Using PET-OMat-S as implemented in UPET 0.3.1, we computed the formation energies of 8 crystals that contain ruthenium, and the table shows them side by side. No calculation is behind the mean atomic mass. The formula of each crystal determines it.

```
crystal           mean atomic mass (u)  formation energy (eV/atom)
Sc3RuC4 (Immm)                   35.50                      -0.509
PtRuSiGe (P2_1)                  99.22                      -0.389
NiRu3Si8 (Cmmm)                  48.88                      -0.320
TaCo2Ru (P4/mmm)                 99.97                      -0.212
IrRu (P4/mmm)                   146.64                      -0.023
TiRu2MoN2 (P4mm)                 62.33                       0.117
IrRu (Cmmm)                     146.64                       0.427
AgRu (CsCl type)                104.47                       0.873
```

As a rule, though not without exceptions, the formation energy is higher where the mean atomic mass is higher. TaCo2Ru and TiRu2MoN2 do not fit the pattern. The mean atomic mass of TaCo2Ru, 99.97 u, is higher than that of TiRu2MoN2, 62.33 u, but its formation energy is lower: -0.212 eV/atom versus 0.117 eV/atom. Of all the crystals listed, AgRu has the highest formation energy (0.873 eV/atom) and Sc3RuC4 the lowest formation energy (-0.509 eV/atom).